# Calculated maximum zone-centre phonon frequency without LO shift, minimum optical phonon frequency and mean nearest-neighbour distance for crystals of three elements

The table lists the maximum zone-centre phonon frequency without LO shift, minimum optical phonon frequency and mean nearest-neighbour distance of 12 crystals of three elements, calculated with optB88-vdW in CP2K.

```
crystal	max. phonon at Γ, no LO shift (cm⁻¹)	min. optical phonon at Γ (cm⁻¹)	mean nearest-neighbour distance (Å)
LiCoO2 (R-3m)	575.45	243.95	1.98
SrRu2O6 (P-31m)	639.36	94.21	2.02
Sc2GeTe4 (I-4m2)	211.81	-55.62	2.91
W3Te5S (Cm)	346.76	44.18	2.62
GeSn2C (P-4m2)	433.68	78.56	2.41
ZrSeS (P-3m1)	317.98	25.30	2.61
PdPtSi2 (P2_1/m)	378.61	51.46	2.45
SrPCl (I4mm)	299.55	-109.77	2.57
CoPtO2 (R-3m)	700.51	156.57	1.94
Pt2NCl (P-4m2)	685.99	99.72	2.16
Al2NiPt (P4/mmm)	370.47	91.74	2.56
SrCaSi (Pnma)	239.01	72.71	3.10
```

The largest mean nearest-neighbour distance belongs to SrCaSi, the smallest to CoPtO2. Crystals with a higher maximum zone-centre phonon frequency without LO shift mostly have a smaller mean nearest-neighbour distance. Compare W3Te5S and SrPCl: the maximum zone-centre phonon frequency without LO shift is 346.76 cm⁻¹ against 299.55 cm⁻¹, the mean nearest-neighbour distance 2.62 Å against 2.57 Å, so W3Te5S combines a higher maximum zone-centre phonon frequency without LO shift with a mean nearest-neighbour distance that is larger. Negative entries in the phonon table stand for imaginary frequencies and indicate that the structure is unstable in this form.